Calculated band gaps of crystals with the rock-salt structure

The table lists band gaps for 11 crystals with the rock-salt structure, calculated with r2SCAN+D4 in the unnamed code. The mean atomic mass is not a calculated result but follows from the formula.

| crystal | mean atomic mass (u) | band gap (eV) |
|---|---|---|
| GdN | 86 | 0.00 |
| ZrC | 52 | 0.00 |
| CdTe | 120 | 0.00 |
| LaN | 76 | 0.16 |
| LuN | 94 | 0.17 |
| PbS | 120 | 0.63 |
| CdS | 72 | 0.75 |
| LiI | 67 | 5.01 |
| AlN | 20 | 5.61 |
| KCl | 37 | 5.83 |
| KF | 29 | 6.95 |

A higher mean atomic mass mostly goes with a smaller band gap. This does not hold for PbS and ZrC. Although PbS has the higher mean atomic mass (120 u against 52 u), its band gap of 0.63 eV is larger than the 0.00 eV of ZrC.